In this experiment 7 point defects in crystals that contain sulfur were calculated with r2SCAN+rVV10 in the unnamed plane-wave code, and their maximum atomic spin moment and distance to the site's neighbours are set out below.

```
crystal    crystal structure                      defect  max. spin moment of an atom (μB)  mean distance to neighbours (Å)
BeS              zinc blende  Ge-doped, cell of 54 atoms                               0.5                            2.266
HfS2               CdI2 type  Ba-doped, cell of 27 atoms                               0.3                            3.139
Mg2AlAgS4              I-42m  Fe-doped, cell of 64 atoms                               3.4                            2.348
FeCu2SnS4               Fmm2  Ag-doped, cell of 32 atoms                               3.2                            2.482
SnS2                  P6_3mc  Mn-doped, cell of 54 atoms                               3.2                            2.404
FePS                  P2_1/c                    12.5% Si                               1.1                            2.299
ZnS                   P6_3mc  Ni-doped, cell of 32 atoms                               1.4                            2.268
```

Ordering the crystals by distance to the site's neighbours does not bring the maximum atomic spin moment into any recognisable order. Of the crystals in the table, Ba-doped HfS2 has the largest distance to the site's neighbours, at 3.139 Å, and Ge-doped BeS the smallest, at 2.266 Å.